This table holds elastic constant C12, lattice thermal conductivity at 300 K and estimated Vickers hardness for 9 crystals with the zinc-blende structure. The values come from PET-OMAD-S calculations run in UPET 0.3.1.

| crystal | C12 (GPa) | lattice thermal conductivity at 300 K (W/(m K)) | estimated Vickers hardness (GPa) |
|---|---|---|---|
| InSb | 38.18 | 13.87 | 3.5 |
| InAs | 42.99 | 21.42 | 4.0 |
| GaSb | 36.60 | 28.18 | 3.9 |
| AlAs | 51.28 | 63.84 | 5.5 |
| SiGe | 54.38 | 112.34 | 7.0 |
| SnC | 92.61 | 137.10 | 12.1 |
| AlN | 149.80 | 309.65 | 17.3 |
| BP | 89.05 | 448.56 | 20.2 |
| BN | 191.56 | 833.92 | 50.9 |

The highest estimated Vickers hardness in the table belongs to BN, at 50.9 GPa. At the other end is InSb, with 3.5 GPa. Crystals with a higher estimated Vickers hardness mostly have a higher lattice thermal conductivity at 300 K as well. InAs and GaSb go against this. The estimated Vickers hardness is 4.0 GPa for InAs and 3.9 GPa for GaSb, while the lattice thermal conductivity at 300 K is 21.42 W/(m K) for InAs and 28.18 W/(m K) for GaSb, so InAs has the lower lattice thermal conductivity at 300 K despite its higher estimated Vickers hardness.